Below are the volume per atom and density of 17 crystals that contain strontium. These were computed, not measured. We used PET-OMAD-S as run in UPET 0.3.1. The mean atomic mass came from the formula alone, not from the calculations.

| crystal | structure | volume per atom (Å³) | mean atomic mass (u) | density (g/cm³) |
|---|---|---|---|---|
| SrPb3Se4 | Pm-3m | 28.793 | 128 | 7.390 |
| SrNi2Ge2 | I4/mmm | 17.308 | 70 | 6.721 |
| Sr2TiPbO6 | P4/mmm | 13.420 | 53 | 6.513 |
| SrWO4 | I4_1/a | 14.421 | 56 | 6.438 |
| SrIn4 | I4/mmm | 28.463 | 109 | 6.381 |
| Sr2PdO3 | Immm | 14.748 | 55 | 6.186 |
| SrCuSeF | P4/nmm | 17.546 | 62 | 5.894 |
| SrNbO3 | cubic perovskite | 12.995 | 46 | 5.840 |
| Sr2TiSnO6 | I4/m | 12.471 | 44 | 5.830 |
| Sr3Ru2Br2O5 | I4/mmm | 16.741 | 59 | 5.826 |
| Sr2ZrTiO6 | P4/mmm | 12.972 | 41 | 5.253 |
| Sr3CaTe4 | Pm-3m | 34.827 | 102 | 4.847 |
| Sr4Te3S | Pm-3m | 33.845 | 96 | 4.694 |
| Sr3CaZn2N4 | Amm2 | 17.864 | 49 | 4.552 |
| SrLi4Se2Br2 | P4/mmm | 24.958 | 48 | 3.202 |
| NaSr2CBr | P4mm | 30.247 | 58 | 3.186 |
| Sr2IBr3 | P-6m2 | 47.644 | 90 | 3.148 |

Volume per atom and mean atomic mass tended to rise together. A larger volume per atom usually came with a higher mean atomic mass. SrLi4Se2Br2 went against this. Its volume per atom was larger than that of SrWO4 (24.958 Å³ against 14.421 Å³). Yet its mean atomic mass was lower: 48 u against 56 u. Another case went against the trend. We compared Sr2IBr3 with SrPb3Se4. The volume per atom was larger for Sr2IBr3 (47.644 Å³ against 28.793 Å³). The mean atomic mass of Sr2IBr3 was lower than that of SrPb3Se4, though (90 u against 128 u). The 7 crystals that contain oxygen had a mean volume per atom of 13.967 Å³. The others averaged 28.149 Å³.